## Computed maximum zone-centre phonon frequency without LO shift, minimum optical phonon frequency and mean nearest-neighbour distance for selected crystals of two elements

We calculated the maximum zone-centre phonon frequency without LO shift, minimum optical phonon frequency and mean nearest-neighbour distance for 11 crystals of two elements with PET-OMAD-S in UPET 0.3.1. The results are given in the table. We obtained the mean atomic mass from the formula of each crystal, not from the calculations.

| crystal | max. phonon at Γ, no LO shift (cm⁻¹) | min. optical phonon at Γ (cm⁻¹) | mean atomic mass (u) | mean nearest-neighbour distance (Å) |
|---|---|---|---|---|
| WMo2 (I4/mmm) | 260 | 155.55 | 125 | 2.72 |
| Si3Ge (P2/m) | 488 | 68.19 | 39 | 2.36 |
| Si3Pb (P-4m2) | 439 | 73.16 | 73 | 2.45 |
| Ru3Sb4 (C2/m) | 236 | 79.29 | 113 | 2.63 |
| Ca2Si (antifluorite) | 222 | 186.68 | 36 | 3.07 |
| Al3Cu (Cmmm) | 392 | 83.51 | 36 | 2.72 |
| LiI (wurtzite) | 297 | 26.38 | 67 | 2.74 |
| ZnAl (R-3m) | 282 | 132.12 | 46 | 2.73 |
| OsAs2 (Pnnm) | 313 | 115.90 | 113 | 2.44 |
| Si9Sn (I-4) | 492 | 111.72 | 37 | 2.37 |
| WSe3 (P-1) | 285 | 30.26 | 105 | 2.45 |

The largest mean nearest-neighbour distance in the table belonged to Ca2Si, at 3.07 Å, while Si3Ge had the smallest mean nearest-neighbour distance, at 2.36 Å. The table showed a tendency for the maximum zone-centre phonon frequency without LO shift to be lower in crystals whose mean nearest-neighbour distance was larger. Comparing LiI with Ru3Sb4 gave a counterexample. The mean nearest-neighbour distance of LiI, 2.74 Å, was larger than that of Ru3Sb4, 2.63 Å, whereas its maximum zone-centre phonon frequency without LO shift, 297 cm⁻¹, was higher than the 236 cm⁻¹ found for Ru3Sb4. With a mean nearest-neighbour distance of 2.72 Å, Al3Cu was close to ZnAl at 2.73 Å. Their maximum zone-centre phonon frequencies without LO shift, however, were clearly apart, at 392 cm⁻¹ and 282 cm⁻¹.